**Crystals of two elements: densities**

Calculations with optB88-vdW in VASP gave the densities of the 18 crystals of two elements listed here. The mean atomic mass listed for each crystal followed from its formula and was not computed.

```
crystal    structure  density (g/cm³)  mean atomic mass (u)
GaF      zinc blende              3.3                    44
SiO2          P6_422              2.4                    20
ScS        rock salt              3.6                    39
MoTe2       P6_3/mmc              7.4                   117
TaS2       CdI2 type              6.9                    82
TiSi2           Fddd              4.0                    35
RhO2        fluorite              7.6                    45
CdO        rock salt              7.9                    64
Na3Bi       P6_3/mmc              3.8                    69
NbRh          P4/mmm             10.3                    98
TiCo3     Cu3Au type              8.3                    56
MgS         wurtzite              2.1                    28
LaTe       rock salt              6.5                   133
HgSe     zinc blende              7.6                   140
HfO2          Pca2_1             10.4                    70
AlN         wurtzite              3.2                    20
SnS2       CdI2 type              4.3                    61
Al2O3           R-3c              3.9                    20
```

The highest density was calculated for HfO2, at 10.4 g/cm³, and the lowest density for MgS, at 2.1 g/cm³. Crystals with a higher density tended to have a higher mean atomic mass as well. The tendency did not hold for TiCo3 and LaTe. With a higher density (8.3 g/cm³ against 6.5 g/cm³), TiCo3 nevertheless had the lower mean atomic mass of the two (56 u against 133 u). Although its atoms were heavier, LaTe was less dense than TiCo3, because its volume per atom was larger: 34.1 Å³ against 11.3 Å³.